**Tabulated densities of states near the Fermi level for crystals that contain aluminium**

For 7 crystals that contain aluminium, the densities of states near the Fermi level were computed with GPAW using WC. The values are collected in the table below. The crystal structures had been relaxed beforehand with PBEsol. Unlike the other columns, the mean atomic mass requires no calculation, since it is fixed by the formula.

| crystal | DOS within 0.2 eV of the Fermi level (states/eV per atom) | mean atomic mass (u) |
|---|---|---|
| Al3PN2 (P3m1) | 0.122 | 23.3 |
| Al2InSbP2 (P3m1) | 0.152 | 58.7 |
| Al3Rh (Cu3Au type) | 0.315 | 46.0 |
| Al3Co (P4/mmm) | 0.451 | 35.0 |
| Sc2Ta2Al3 (P6/mmm) | 0.585 | 76.1 |
| AlGaRu2 (P4/mmm) | 0.848 | 74.7 |
| Zr3Hf2Al (R32) | 0.894 | 109.6 |

The highest density of states near the Fermi level in the table, 0.894 states/eV per atom, belongs to Zr3Hf2Al, whereas Al3PN2 has the lowest, 0.122 states/eV per atom. Broadly speaking, density of states near the Fermi level and mean atomic mass move together: the crystals whose density of states near the Fermi level is higher mostly show a higher mean atomic mass. A comparison of Al3Co with Al2InSbP2 runs the other way. With 0.451 states/eV per atom against 0.152 states/eV per atom, the density of states near the Fermi level of Al3Co is higher, while its mean atomic mass, 35.0 u against 58.7 u, is lower.